Screening of films with (110) faces that contain silicon by ionisation energy, minimum direct gap and electron affinity

For this screening we calculated the ionisation energy, minimum direct gap and electron affinity of 12 films with (110) faces that contain silicon using r2SCAN as implemented in VASP 6.6.1, and the results are collected in the table. All calculations start from structures relaxed earlier with PBEsol.

```
crystal,crystal structure,film,ionisation energy (eV),minimum direct gap (eV),electron affinity (eV)
SiGeO4(110),I4_1md,8.6 Å,8.964,3.603,5.36
MgSiAs2(110),I-42d,6.3 Å,5.299,0.571,4.73
SiTe2(110),I-42d,20.0 Å,5.652,1.206,4.52
SiO2(110),C222_1,13.1 Å,6.711,2.306,4.41
ZrSiSeO3(110),–,"9 Å, Se at the surface",5.629,2.015,4.05
SiGe(110),zinc blende,"11.8 Å, H-capped",4.606,1.208,3.40
ZrSiO4(110),–,"9 Å, O at the surface",8.192,4.941,3.37
HfSiO4(110),I4_1/amd,9.3 Å,8.263,5.080,3.18
Si(110),Ia-3,"4.7 Å, H-capped",5.185,2.370,2.87
MgSiN2(110),–,"10 Å, Mg at the surface",5.536,3.326,2.40
SiC(110),zinc blende,"4.6 Å, H-capped",5.449,3.285,2.37
Lu2Si2O7(110),C2/m,10.6 Å,6.932,4.707,2.23
```

HfSiO4(110) stands out with the largest minimum direct gap in the table (5.080 eV), and MgSiAs2(110) has the smallest minimum direct gap (0.571 eV). As a rule, though not without exceptions, a crystal with a larger minimum direct gap in this table also has a higher ionisation energy. An exception to this trend shows up with Si(110) and SiTe2(110). Although Si(110) has the larger minimum direct gap of the two (2.370 eV against 1.206 eV), its ionisation energy is lower, at 5.185 eV against 5.652 eV. Of all the crystals, 6 contain oxygen. Their mean minimum direct gap is 3.775 eV, against 1.994 eV for the remaining ones.